# Table of ionisation energy, surface energy and minimum direct gap for films that contain antimony

Here are 9 films that contain antimony with their ionisation energy, surface energy and minimum direct gap. Every value comes from an r2SCAN+D3(BJ)-ATM calculation run in the unnamed plane-wave code.

| crystal | crystal structure | film | ionisation energy (eV) | surface energy (J/m²) | minimum direct gap (eV) |
|---|---|---|---|---|---|
| RbSbF6(11-20) | R-3 | 15.5 Å | 10.19 | 0.184 | 6.3 |
| AgSbS(100) | Pnma | 12.3 Å | 4.82 | 0.386 | 0.9 |
| In4CdSb4S(11-20) | R3m | 9.1 Å | 4.95 | 0.464 | 1.2 |
| GaInSb2(100) | Pmn2_1 | 8.9 Å | 4.77 | 0.562 | 1.1 |
| Ga2SbAs(11-20) | P3m1 | 6.3 Å | 5.24 | 0.630 | 1.2 |
| AlInSbAs(11-20) | P3m1 | 19.7 Å | 5.02 | 0.631 | 0.9 |
| Ga2SbP(11-20) | R3m | 8.3 Å | 5.07 | 0.653 | 1.5 |
| Ga2BSbAs2(11-20) | P3m1 | 7.8 Å | 5.07 | 0.853 | 1.3 |
| BSbO4(110) | I4_1/amd | 6.7 Å | 8.45 | 1.541 | 2.1 |

No crystal in the table exceeds the ionisation energy of RbSbF6(11-20), at 10.19 eV, and none falls below that of GaInSb2(100), at 4.77 eV. Here ionisation energy and minimum direct gap go hand in hand. Where the ionisation energy is higher, the minimum direct gap is usually larger too. Not every crystal fits. Ga2SbAs(11-20) has an ionisation energy of 5.24 eV and Ga2SbP(11-20) one of 5.07 eV, so the ionisation energy of Ga2SbAs(11-20) is higher. Yet the minimum direct gap of Ga2SbAs(11-20) is smaller: 1.2 eV against 1.5 eV.